## Calculated maximum gap near the Fermi level and substitution energy across yttrium-doped crystals that contain oxygen

For 8 yttrium-doped crystals that contain oxygen, the table gives the maximum gap near the Fermi level and substitution energy that Quantum ESPRESSO yields at the PBEsol level.

| crystal | crystal structure | defect | max. gap near the Fermi level (eV) | substitution energy (eV) |
|---|---|---|---|---|
| MgZn2O3 | P3m1 | Y-doped, cell of 36 atoms | 0.909 | -0.55 |
| Sr2ZrTiO6 | I4/m | Y-doped, cell of 40 atoms | 2.753 | 3.01 |
| La2Ti2O7 | Cmc2_1 | Y-doped, cell of 44 atoms | 2.893 | -0.22 |
| ZrHfGe2O8 | P422 | Y-doped, cell of 48 atoms | 3.679 | 1.88 |
| Sr2ZrHfO6 | I4/m | Y-doped, cell of 30 atoms | 4.096 | 1.50 |
| ZrHfO4 | Pban | Y-doped, cell of 24 atoms | 4.177 | 2.18 |
| LaMg2TaO6 | R-3 | Y-doped, cell of 40 atoms | 4.228 | -0.50 |
| SrHfO3 | I4/mcm | Y-doped, cell of 30 atoms | 4.370 | 1.77 |

Sorting by the maximum gap near the Fermi level leaves the substitution energy without any clear pattern. Of all entries, Y-doped SrHfO3 has the largest maximum gap near the Fermi level, at 4.370 eV, and Y-doped MgZn2O3 has the smallest, at 0.909 eV.

Defect energies refer to neutral defects, with atoms exchanged with the pure elements.